This page collects the formation energy, volume per atom and density of 7 crystals that contain aluminium, as calculated with PET-OMAD-S in UPET.

| crystal | formation energy (eV/atom) | volume per atom (Å³) | density (g/cm³) |
|---|---|---|---|
| Ti2AlC (R-3m) | −0.7394 | 13.656 | 4.1 |
| AlIn3P4 (Amm2) | −0.2802 | 24.075 | 4.3 |
| AlGaSbAs (Pm) | −0.2112 | 25.776 | 4.7 |
| AlGa5As6 (P31m) | −0.3253 | 22.757 | 5.0 |
| Sc4AlInN6 (Cmmm) | −1.5071 | 10.990 | 5.1 |
| AlGa2In3Sb6 (Cm) | −0.0831 | 31.563 | 5.4 |
| AlTlAsP (Pmm2) | −0.1225 | 24.817 | 5.6 |

Of all the entries, AlGa2In3Sb6 comes out with the largest volume per atom (31.563 Å³) and Sc4AlInN6 with the smallest volume per atom (10.990 Å³). A higher formation energy tends to go with a larger volume per atom, although not in every case. One exception is AlTlAsP against AlGaSbAs: AlTlAsP has the higher formation energy (−0.1225 eV/atom against −0.2112 eV/atom), yet its volume per atom is smaller, at 24.817 Å³ compared with 25.776 Å³. Averaged over the 3 entries that contain gallium, the volume per atom comes to 26.699 Å³, against 18.384 Å³ for the remaining crystals. Calculations of this kind do not show whether all of these crystals can be made, and some of them exist only on paper.